**Distance to the site's neighbours, change in volume per atom and density of states near the Fermi level of point defects in crystals that contain selenium**

The table lists the distance to the site's neighbours, change in volume per atom and density of states near the Fermi level of 8 point defects in crystals that contain selenium. All values were calculated with r2SCAN+D3(BJ) in VASP 6.6.1.

| crystal | crystal structure | defect | mean distance to neighbours (Å) | change in volume (%) | DOS within 0.4 eV of the Fermi level (states/eV per atom) |
|---|---|---|---|---|---|
| TaMoSe4 | P-6m2 | Bi-doped, cell of 24 atoms | 3.001 | 0.92 | 0.275 |
| HfTaSnSe6 | P3m1 | Al-doped, cell of 36 atoms | 2.561 | -1.85 | 0.304 |
| NbMo3Se8 | P-6m2 | As-doped, cell of 36 atoms | 2.528 | -0.51 | 0.333 |
| ZrHf2TiSe8 | P-3m1 | 3.12% Bi | 3.042 | 0.64 | 0.201 |
| TiSe2 | CdI2 type | 25% As | 2.614 | -4.32 | 0.402 |
| NbW3SeS7 | P3m1 | Br-doped, cell of 36 atoms | 2.633 | -0.07 | 0.286 |
| Pt3TeSe5 | P3m1 | Bi-doped, cell of 36 atoms | 2.820 | 2.72 | 0.237 |
| Pt4Te3Se3S2 | P3m1 | 16.7% Cl | 2.656 | 0.92 | 0.316 |

TiSe2 with 25% As came out with the highest density of states near the Fermi level (0.402 states/eV per atom), while ZrHf2TiSe8 with 3.12% Bi had the lowest (0.201 states/eV per atom). A larger distance to the site's neighbours tended to go with a lower density of states near the Fermi level in this table. An example that did not follow was Bi-doped TaMoSe4 against Bi-doped Pt3TeSe5. The distance to the site's neighbours was 3.001 Å for Bi-doped TaMoSe4 and 2.820 Å for Bi-doped Pt3TeSe5, yet the density of states near the Fermi level of Bi-doped TaMoSe4 (0.275 states/eV per atom) was higher than that of Bi-doped Pt3TeSe5 (0.237 states/eV per atom). With almost equal distances to the site's neighbours, 2.614 Å for TiSe2 with 25% As and 2.633 Å for Br-doped NbW3SeS7, the two crystals still differed clearly in density of states near the Fermi level: 0.402 states/eV per atom against 0.286 states/eV per atom.